## Crystals of the CsCl type: density, maximum zone-centre phonon frequency without LO shift and mean nearest-neighbour distance

The following table gives the density, maximum zone-centre phonon frequency without LO shift and mean nearest-neighbour distance of 10 crystals of the CsCl type, as calculated with PET-OMat-S in UPET. Values of the mean atomic mass were taken from the chemical formula and did not come from the calculations.

| crystal | density (g/cm³) | mean atomic mass (u) | max. phonon at Γ, no LO shift (cm⁻¹) | mean nearest-neighbour distance (Å) |
|---|---|---|---|---|
| VRh | 9.1 | 77 | 87 | 2.6330 |
| YAu | 10.1 | 143 | 95 | 3.1208 |
| LaAg | 7.3 | 123 | 95 | 3.3209 |
| TaRu | 14.7 | 141 | 141 | 2.7462 |
| ZrRh | 9.0 | 97 | 158 | 2.8530 |
| HfCo | 12.5 | 119 | 162 | 2.7349 |
| InRu | 10.6 | 108 | 189 | 2.8016 |
| TiMo | 7.6 | 72 | 243 | 2.7369 |
| AlRh | 8.0 | 65 | 272 | 2.5985 |
| LiAu | 11.1 | 102 | 322 | 2.7056 |

Crystals with a larger mean nearest-neighbour distance generally also had a higher mean atomic mass. An exception to this tendency was ZrRh: its mean nearest-neighbour distance was larger than that of HfCo (2.8530 Å against 2.7349 Å), yet its mean atomic mass was lower (97 u against 119 u). The mean nearest-neighbour distance ranged from 2.5985 Å for AlRh to 3.3209 Å for LaAg. The crystals HfCo and TiMo had nearly the same mean nearest-neighbour distance (2.7349 Å and 2.7369 Å) but clearly different values of mean atomic mass (119 u and 72 u).